**Table of change in volume per atom, distance to the site's neighbours and density of states near the Fermi level for tin-doped crystals**

The table lists 6 tin-doped crystals. For each, it gives the change in volume per atom, distance to the site's neighbours and density of states near the Fermi level. The values were calculated with LDA in VASP 6.6.1.

\begin{tabular}{lrrrrr}
\hline
crystal & crystal structure & defect & change in volume (\%) & mean distance to neighbours (Å) & DOS within 0.4 eV of the Fermi level (states/eV per atom) \\
\hline
Al3Rh2Ir & Cmmm & Sn-doped, cell of 24 atoms & 2.44 & 2.6292 & 0.36 \\
TiTaAl6 & Cmmm & Sn-doped, +1.5\% biaxial strain in the (001) plane, cell of 32 atoms & 0.64 & 2.8644 & 0.29 \\
NiPdSi & P-62m & Sn-doped, cell of 27 atoms & 2.77 & 2.5893 & 0.24 \\
AlInSbAs & P3m1 & Sn-doped, cell of 36 atoms & -0.40 & 2.6688 & 0.11 \\
Al5Cu2 & P-1 & Sn-doped, cell of 35 atoms & 1.91 & 2.8083 & 0.33 \\
VMnO4 & Cmmm & Sn-doped, cell of 24 atoms & 3.87 & 2.0279 & 0.43 \\
\hline
\end{tabular}

The highest density of states near the Fermi level belonged to Sn-doped VMnO4. It came to 0.43 states/eV per atom. The lowest belonged to Sn-doped AlInSbAs, at 0.11 states/eV per atom. A higher density of states near the Fermi level generally went with a larger change in volume per atom. This was a tendency, not a strict rule. Sn-doped Al5Cu2 went against this. Its density of states near the Fermi level was higher than that of Sn-doped NiPdSi (0.33 states/eV per atom against 0.24 states/eV per atom). Yet its change in volume per atom was smaller: 1.91 % against 2.77 %.